# Crystals of three elements: Grüneisen parameter and density

For each of 11 crystals of three elements the table gives Grüneisen parameter and density from PET-OMAD-S calculations run in UPET.

```
crystal	structure	Grüneisen parameter at 300 K	density (g/cm³)
WSn3O8	Immm	2.0	7.51
Ni8WMo	P4/m	2.0	11.04
NbAlRu2	P4/mmm	1.7	9.32
AlBP2	R3m	0.6	2.62
KYSe2	R-3m	1.4	4.23
Li4SeS	P4/mmm	1.5	2.36
ScTiRu2	P4/mmm	1.7	8.23
GeSnO4	I4_1/a	1.4	6.82
InCuSe2	I-42d	0.7	5.80
Y4CuIr3	Im-3m	1.8	10.60
GaAlP2	R3m	0.6	3.25
```

Sorting by density roughly sorts by Grüneisen parameter as well, with larger Grüneisen parameters mostly among crystals of higher density. An exception: InCuSe2 has a higher density than Li4SeS (5.80 g/cm³ against 2.36 g/cm³), yet its Grüneisen parameter is smaller (0.7 against 1.5). Compared with WSn3O8, NbAlRu2 too combines a higher density (9.32 g/cm³ against 7.51 g/cm³) with a smaller Grüneisen parameter (1.7 against 2.0). If the table is split, the 3 crystals that contain aluminium come to a mean Grüneisen parameter of 1.0, the rest to 1.6.